### Results for crystals that contain lead: Young's modulus and volume per atom

Using UPET and PET-OMat-S, we obtained the Young's modulus and volume per atom of 16 crystals that contain lead, listed in the table that follows. Unlike the calculated values, the mean atomic mass comes from the formula rather than from the calculations.

| crystal | structure | Young's modulus (GPa) | mean atomic mass (u) | volume per atom (Å³) |
|---|---|---|---|---|
| NbFePb2O6 | Amm2 | 94.68 | 66 | 13.7 |
| Ge5Sn2Pb3 | I-4m2 | 55.65 | 122 | 32.1 |
| FePb2TeSe2 | P3m1 | 50.13 | 126 | 26.9 |
| Ba3SrPb4 | Cm | 31.18 | 166 | 41.7 |
| LaRu3Pb2 | P6/mmm | 127.74 | 143 | 21.4 |
| SnPb2SeS2 | I4/mmm | 60.04 | 113 | 27.3 |
| Sc3PbB | Pm-3m | 160.86 | 71 | 20.5 |
| LaSn2Pb | P4/mmm | 54.31 | 146 | 28.9 |
| Pb4Te2SeS | Fmmm | 52.32 | 149 | 31.9 |
| Zr3Hf2Pb | P-6m2 | 113.84 | 140 | 23.6 |
| Na4AuPd3Pb4 | C222 | 37.39 | 120 | 23.5 |
| Na2In3SnPb2 | Pmmm | 36.12 | 115 | 27.7 |
| HfFe2PbO6 | R3 | 139.52 | 59 | 12.5 |
| PbO | rock salt | 94.35 | 112 | 18.2 |
| NiRhPb4 | I422 | 57.19 | 165 | 22.6 |
| SiGe3Pb4C8 | I-4m2 | 215.58 | 73 | 15.0 |

The volume per atom and the Young's modulus largely run against each other here: a larger volume per atom usually comes with a lower Young's modulus. One exception is given by Ge5Sn2Pb3 and Na4AuPd3Pb4: the volume per atom is larger for Ge5Sn2Pb3 (32.1 Å³) than for Na4AuPd3Pb4 (23.5 Å³), while the Young's modulus is higher for Ge5Sn2Pb3 (55.65 GPa) than for Na4AuPd3Pb4 (37.39 GPa). The 4 crystals that contain tin have a mean Young's modulus of 51.53 GPa, compared with 97.90 GPa for the rest. The Young's modulus ranges from 31.18 GPa for Ba3SrPb4 to 215.58 GPa for SiGe3Pb4C8.